For 13 sheets that contain tin the table gives density of states near the Fermi level and mean nearest-neighbour distance, each value calculated at the PBE level with GPAW.

| crystal | DOS within 0.2 eV of the Fermi level (states/eV per atom) | mean nearest-neighbour distance (Å) |
|---|---|---|
| ZrSiSnC | 1.002 | 2.173 |
| SnTe2 | 0.493 | 2.971 |
| NbSnSe2S2 | 0.460 | 2.569 |
| NbSnTe2Se2 | 0.440 | 2.694 |
| VSnS4 | 0.426 | 2.430 |
| NbSnSe3S | 0.411 | 2.554 |
| HgSnSe2 | 0.387 | 2.839 |
| TaSnTe4 | 0.314 | 2.835 |
| ZrSnTe2S2 | 0.281 | 2.678 |
| CuSnO2 | 0.264 | 2.031 |
| WSnSe2S2 | 0.253 | 2.498 |
| ZrTaSnSe6 | 0.253 | 2.643 |
| TiSn2Se5S | 0.226 | 2.613 |

In this table the mean nearest-neighbour distance and the density of states near the Fermi level don't show any clear relation to each other. Of all the crystals here, the density of states near the Fermi level is highest for ZrSiSnC (1.002 states/eV per atom) and lowest for TiSn2Se5S (0.226 states/eV per atom).